The following table lists 10 aluminium interstitials together with their defect formation energy and maximum shift of a host atom, values that were obtained from MACE-MPA-0 calculations carried out in MACE 0.3.16.

\begin{tabular}{lrrrr}
\hline
crystal & crystal structure & defect & defect formation energy (eV) & max. shift of a host atom (Å) \\
\hline
Al4C3 & R-3m & Al interstitial, +1.5\% biaxial strain in the (0001) plane, cell of 50 atoms & 1.68 & 0.23 \\
Al12W & Im-3 & Al interstitial, cell of 27 atoms & 2.13 & 0.61 \\
AlIn2As3 & I-4m2 & Al interstitial, cell of 31 atoms & 1.84 & 0.14 \\
Al3NiPd & P3m1 & Al interstitial, cell of 31 atoms & 0.38 & 0.43 \\
AlAg & WC type & Al interstitial, +0.8\% biaxial strain in the (0001) plane, cell of 37 atoms & 2.79 & 2.14 \\
Al2CdS4 & spinel & Al interstitial, cell of 29 atoms & 2.81 & 1.80 \\
CsAlO2 & Fd-3m & Al interstitial, cell of 33 atoms & 4.62 & 1.09 \\
AlIn5As6 & P3m1 & Al interstitial, cell of 37 atoms & 2.00 & 0.62 \\
AlGa5As2N4 & P3m1 & Al interstitial, cell of 37 atoms & 1.00 & 1.74 \\
BaAlAgH6 & F-43m & Al interstitial, cell of 37 atoms & 1.01 & 2.99 \\
\hline
\end{tabular}

Of all the crystals listed, the Al interstitial in CsAlO2 shows the highest defect formation energy (4.62 eV), while the lowest defect formation energy belongs to the Al interstitial in Al3NiPd (0.38 eV). For the crystals considered here, knowing the maximum shift of a host atom says little about the defect formation energy, as no consistent relation between them can be seen.

The defects considered here are neutral, and their energies refer to atoms exchanged with the pure elements.